The table lists the density of states near the Fermi level and Fermi velocity of 14 crystals of two elements, calculated with WC in FLEUR. All calculations used structures relaxed beforehand with r2SCAN.

| crystal | DOS within 0.2 eV of the Fermi level (states/eV per atom) | mean Fermi velocity (×10⁵ m/s) |
|---|---|---|
| ZnSe (NiAs type) | 0.17 | 3.5 |
| VNi2 (Immm) | 0.86 | 3.5 |
| NiCu3 (Cmmm) | 0.52 | 5.4 |
| Rh2Ir (Immm) | 1.12 | 4.9 |
| NbPt (Pmma) | 0.85 | 4.1 |
| NiIr2 (CdI2 type) | 1.32 | 3.9 |
| ScC (rock salt) | 0.71 | 5.7 |
| HfAl (Cmcm) | 0.55 | 4.9 |
| HgPt3 (Cu3Au type) | 1.01 | 3.8 |
| GaSb (P4/mmm) | 0.53 | 9.7 |
| ThSi (P6_3/mmc) | 0.35 | 2.7 |
| YHg (R-3m) | 0.87 | 5.1 |
| ZnS (rock salt) | 0.26 | 3.6 |
| VRu (CsCl type) | 1.64 | 3.0 |

The values of Fermi velocity scatter without a clear dependence on density of states near the Fermi level. Values of Fermi velocity range from 2.7 ×10⁵ m/s for ThSi to 9.7 ×10⁵ m/s for GaSb.